# Films that contain cobalt: density of states near the Fermi level, surface energy and mean nearest-neighbour distance

The following table presents calculated values of the density of states near the Fermi level, surface energy and mean nearest-neighbour distance for 15 films that contain cobalt. The calculations were performed in GPAW with PBE.

```
crystal,crystal structure,film,DOS within 0.2 eV of the Fermi level (states/eV per atom),surface energy (J/m²),mean nearest-neighbour distance (Å)
CoNiSi4(110),I4_1/amd,5.7 Å,0.59,1.6,2.3158
Al4CoRu(11-20),R-3m,4.1 Å,0.59,1.5,2.3697
GaCo(110),CsCl type,16.3 Å,0.61,1.4,2.4684
CoCuSi2(010),Pmc2_1,5.8 Å,0.65,1.6,2.3356
MnCoP(010),Pnma,6.9 Å,0.67,2.1,2.2517
CoN(110),zinc blende,4.5 Å,0.69,1.2,1.7724
AlCo(110),CsCl type,8.1 Å,0.74,2.2,2.4426
CoIrSiGe(100),P2_1,9.3 Å,0.83,1.5,2.3383
TiCoSi(100),Pnma,12.2 Å,0.95,2.7,2.3565
FeCo4(001),Immm,12.6 Å,1.05,2.4,2.4326
Fe2Co(110),Cmme,4.6 Å,1.05,2.5,2.4095
FeCo2(0001),CdI2 type,18.5 Å,1.19,2.3,2.4964
Fe2CoCu(110),Pmmm,6.2 Å,1.19,2.0,2.4874
CoRh(11-20),WC type,8.0 Å,1.38,2.3,2.4911
Co2RhRu(110),P4/mmm,5.6 Å,2.12,2.6,2.5337
```

The mean nearest-neighbour distance ranges from 1.7724 Å for CoN(110) to 2.5337 Å for Co2RhRu(110). On the whole, the density of states near the Fermi level is higher where the mean nearest-neighbour distance is larger. Compared with CoIrSiGe(100), GaCo(110) has the larger mean nearest-neighbour distance (2.4684 Å against 2.3383 Å) and nevertheless the lower density of states near the Fermi level (0.61 states/eV per atom against 0.83 states/eV per atom), contrary to the tendency. Another case of this kind concerns Al4CoRu(11-20) and CoN(110). Of the two, Al4CoRu(11-20) has the larger mean nearest-neighbour distance, 2.3697 Å as opposed to 1.7724 Å, whereas its density of states near the Fermi level is lower: 0.59 states/eV per atom against 0.69 states/eV per atom for CoN(110). GaCo(110) and CoRh(11-20) have nearly the same mean nearest-neighbour distance (2.4684 Å and 2.4911 Å), yet their density of states near the Fermi level differs clearly (0.61 states/eV per atom against 1.38 states/eV per atom).